## Isotopically pure lattice thermal conductivity at 300 K, static permittivity and refractive index calculated for crystals of three elements

The following table contains isotopically pure lattice thermal conductivity at 300 K, static permittivity and refractive index for 7 crystals of three elements. The values were calculated with the unnamed code at the r2SCAN level.

```
crystal	lattice thermal conductivity at 300 K, single isotopes (W/(m K))	static relative permittivity	long-wavelength refractive index
ZnCd3S4 (P-43m)	11.7	9.07	2.35
MgTiO3 (R3c)	12.8	21.91	2.17
Mg2TeSe (I-42d)	11.5	7.11	2.16
YTaO4 (C2/c)	5.5	18.66	2.07
NbAlO4 (C2/m)	16.7	12.40	1.97
HfSiO4 (I4_1/amd)	20.3	11.63	1.93
MgZnO2 (Pmc2_1)	35.5	7.03	1.84
```

The isotopically pure lattice thermal conductivity at 300 K ranges from 5.5 W/(m K) for YTaO4 to 35.5 W/(m K) for MgZnO2. Crystals with a higher isotopically pure lattice thermal conductivity at 300 K tend to have a lower refractive index. This tendency is not followed by ZnCd3S4 and YTaO4. Although ZnCd3S4 has the higher isotopically pure lattice thermal conductivity at 300 K (11.7 W/(m K) against 5.5 W/(m K)), its refractive index is higher (2.35 against 2.07).